# Calculated Fermi velocity and density of states near the Fermi level of crystals that contain rhodium

For 11 crystals that contain rhodium, the Fermi velocity and density of states near the Fermi level were calculated with PBEsol, using Elk 10.4.9. The values are collected below. These values rest on structures relaxed earlier with r2SCAN. The mean atomic mass is read off the formula, so it does not depend on the calculations.

| crystal | structure | mean atomic mass (u) | mean Fermi velocity (×10⁵ m/s) | DOS within 0.2 eV of the Fermi level (states/eV per atom) |
|---|---|---|---|---|
| AlRh | CsCl type | 64.95 | 5.69 | 0.3 |
| RhPb | NiAs type | 155.06 | 7.31 | 0.4 |
| PtRh2 | Immm | 133.63 | 3.97 | 1.6 |
| In2Rh | antifluorite | 110.85 | 8.37 | 0.5 |
| NbRh3 | Cu3Au type | 100.41 | 5.21 | 0.6 |
| Li2AlRh | F-43m | 35.94 | 7.84 | 0.3 |
| Pt3Rh | Cu3Au type | 172.04 | 3.46 | 1.8 |
| Rh2WMo | P4/mmm | 121.40 | 7.02 | 0.5 |
| Al2NiRh | Heusler | 53.89 | 4.89 | 0.6 |
| VRh3 | Cu3Au type | 89.92 | 4.84 | 0.6 |
| RhRu | P4/nmm | 101.99 | 5.42 | 1.1 |

In most cases a crystal whose density of states near the Fermi level is higher than another's has a Fermi velocity that is lower. Compare In2Rh and AlRh: the density of states near the Fermi level is 0.5 states/eV per atom for In2Rh and 0.3 states/eV per atom for AlRh, while the Fermi velocity is 8.37 ×10⁵ m/s and 5.69 ×10⁵ m/s. So here the higher density of states near the Fermi level goes with the higher Fermi velocity.